**Band gap and elastic constant C44 of crystals of space group P6_3mc**

Below, the band gap and elastic constant C44 of 6 crystals of space group P6_3mc are shown. These values were obtained from PBE calculations in VASP.

```
crystal   band gap (eV)  C44 (GPa)
HfSiC2              1.1       9.38
Ga2InSb3            0.0      19.47
MgCd2Se3            1.0      13.07
LiRuN               0.3      19.49
WSiC2               0.0      59.93
Ga2InAs3            0.0      27.10
```

Crystals with a higher elastic constant C44 mostly have a smaller band gap. This is a tendency, not a strict rule. LiRuN is an exception. Its elastic constant C44 is higher than that of Ga2InSb3 (19.49 GPa against 19.47 GPa). Yet its band gap, 0.3 eV, is larger than that of Ga2InSb3, 0.0 eV.